Computed values of mean nearest-neighbour distance, formation energy and refractive index at 589 nm across crystals of four elements

Listed below are 12 crystals of four elements together with their mean nearest-neighbour distance, formation energy and refractive index at 589 nm. Each value is the result of an r2SCAN calculation performed in VASP.

```
crystal             mean nearest-neighbour distance (Å)  formation energy (eV/atom)  refractive index at 589 nm
SrCaTi2O6 (P4/mmm)                               2.0958                      -3.460                         2.5
TaAlPb2O6 (P4/mmm)                               2.0865                      -2.499                         2.6
Mg2Cu2AsP (P-6m2)                                2.4921                      -0.400                         4.1
BaHfSb2O8 (P-3m1)                                1.9648                      -2.288                         1.9
ZnCdC2N4 (P-3m1)                                 1.4921                      -0.084                         2.2
Zr2TiMoN2 (Amm2)                                 2.1171                      -1.183                         3.3
Mg4ZnHgO6 (P-3m1)                                2.1328                      -2.280                         2.4
Li2TaBiO6 (R3)                                   1.9755                      -2.162                         2.6
Ag4TeSeS4 (Cm)                                   2.6166                      -0.049                         2.8
Sc2CuAgS4 (P222_1)                               2.4021                      -1.318                         3.4
Mg3BeGe4P8 (C2)                                  2.3310                      -0.344                         3.6
BaHfP2O8 (P-3m1)                                 1.6853                      -3.174                         1.7
```

In general, the refractive index at 589 nm is higher where the mean nearest-neighbour distance is larger, with some exceptions. One departure from the trend concerns Ag4TeSeS4 and Mg3BeGe4P8. With a mean nearest-neighbour distance of 2.6166 Å, Ag4TeSeS4 lies above Mg3BeGe4P8 at 2.3310 Å, but its refractive index at 589 nm, 2.8, is lower than that of Mg3BeGe4P8, 3.6. At the two ends of the range in refractive index at 589 nm are BaHfP2O8, with 1.7, and Mg2Cu2AsP, with 4.1.